Let us work through a set of 7 crystals of space group Cmc2_1. Their band gap, mean nearest-neighbour distance and formation energy were calculated with SIESTA 5.4.2 at the optB88-vdW level and are listed below. One column is different: the mean atomic mass is simply taken from the formula of each crystal.

\begin{tabular}{lrrrr}
\hline
crystal & band gap (eV) & mean atomic mass (u) & mean nearest-neighbour distance (Å) & formation energy (eV/atom) \\
\hline
GeSnO2 & 1.5 & 56 & 2.033 & -1.29 \\
RbKS3 & 1.2 & 44 & 2.590 & -1.16 \\
GeSnSe2 & 0.4 & 87 & 2.734 & -0.41 \\
RbNaS3 & 1.1 & 41 & 2.538 & -1.05 \\
Li2AgI3 & 3.1 & 84 & 2.794 & -1.23 \\
LiSi2N3 & 5.2 & 18 & 1.787 & -1.41 \\
NaSi2N3 & 4.4 & 20 & 1.842 & -1.31 \\
\hline
\end{tabular}

Of all the crystals listed, GeSnSe2 has the highest formation energy, −0.41 eV/atom, while LiSi2N3 has the lowest, −1.41 eV/atom. Here the two properties run against each other: where the band gap is larger, the formation energy is usually lower. An exception appears with Li2AgI3 and GeSnO2. Although Li2AgI3 has the larger band gap (3.1 eV against 1.5 eV), its formation energy of −1.23 eV/atom is higher than the −1.29 eV/atom of GeSnO2.